For each of 13 point defects in crystals that contain lithium, the table records the defect formation energy and outward shift of the neighbours as calculated with PBEsol in SIESTA.

| crystal | crystal structure | defect | defect formation energy (eV) | mean outward shift of neighbours (Å) |
|---|---|---|---|---|
| Li | bcc | Li vacancy, cell of 53 atoms | 0.6 | -0.20 |
| Li5PCl2 | P2/m | Li vacancy (site 3 of 5), cell of 31 atoms | 1.7 | -0.15 |
| Li3Bi | Fm-3m | Bi vacancy, cell of 31 atoms | 0.9 | -0.10 |
| Li3Ag | Fm-3m | Ag vacancy, cell of 31 atoms | 0.4 | -0.06 |
| Li5Tl2 | R-3m | Li vacancy (site 2 of 3), cell of 27 atoms | 1.0 | -0.05 |
| Li3Sb | Cu3Au type | Li vacancy (site 1 of 2), cell of 31 atoms | 1.3 | -0.02 |
| Li2AuGe | F-43m | Li-on-Au antisite, cell of 32 atoms | 0.7 | -0.01 |
| LiZn2Au | Heusler | Au-on-Li antisite, cell of 32 atoms | 0.6 | 0.02 |
| Li5BrCl4 | Immm | Li vacancy (site 3 of 3), cell of 29 atoms | 4.6 | 0.02 |
| Li2O | R-3m | O vacancy, +1.6% biaxial strain in the (111) plane, cell of 23 atoms | 7.0 | 0.06 |
| LiO | P-62m | Li vacancy (site 1 of 2), cell of 35 atoms | 3.4 | 0.07 |
| LiInO | P4/mmm | O vacancy, −1.5% biaxial strain in the (001) plane, cell of 23 atoms | 2.0 | 0.15 |
| Li4AgF5 | C2/m | Li vacancy (5-fold site), cell of 29 atoms | 5.1 | 0.16 |

On the whole, the defect formation energy is higher where the outward shift of the neighbours is larger. The tendency does not hold for the Au-on-Li antisite in LiZn2Au and the Li vacancy in Li5PCl2. With an outward shift of the neighbours of 0.02 Å, the Au-on-Li antisite in LiZn2Au exceeds the Li vacancy in Li5PCl2 (-0.15 Å), while its defect formation energy of 0.6 eV is lower than the 1.7 eV of the Li vacancy in Li5PCl2. Of the crystals listed, the O vacancy in Li2O has the highest defect formation energy, at 7.0 eV, and the Ag vacancy in Li3Ag the lowest, at 0.4 eV. Averaged over the 3 crystals that contain oxygen, the defect formation energy is 4.1 eV. The remaining crystals average 1.7 eV.